## Single layers that contain nitrogen compared by ionisation energy, electron affinity and mean nearest-neighbour distance

For 8 single layers that contain nitrogen, the ionisation energy, electron affinity and mean nearest-neighbour distance were calculated with r2SCAN, using the unnamed plane-wave code. The results are collected in the table that follows.

| crystal | ionisation energy (eV) | electron affinity (eV) | mean nearest-neighbour distance (Å) |
|---|---|---|---|
| Ge2BrN | 5.288 | 4.176 | 2.15 |
| Sn2BrN | 5.405 | 4.678 | 2.37 |
| GaN | 5.525 | 2.775 | 1.84 |
| Ga3AlN4 | 5.526 | 2.530 | 1.81 |
| GaAlN2 | 5.529 | 2.337 | 1.80 |
| GaAl3N4 | 5.536 | 2.192 | 1.80 |
| AlN | 5.550 | 2.088 | 1.79 |
| Pb2BrN | 5.989 | 4.714 | 2.45 |

Of all the entries, Pb2BrN shows the largest mean nearest-neighbour distance and AlN the smallest: 2.45 Å against 1.79 Å. Crystals with a larger mean nearest-neighbour distance tend, on the whole, to have a larger electron affinity as well.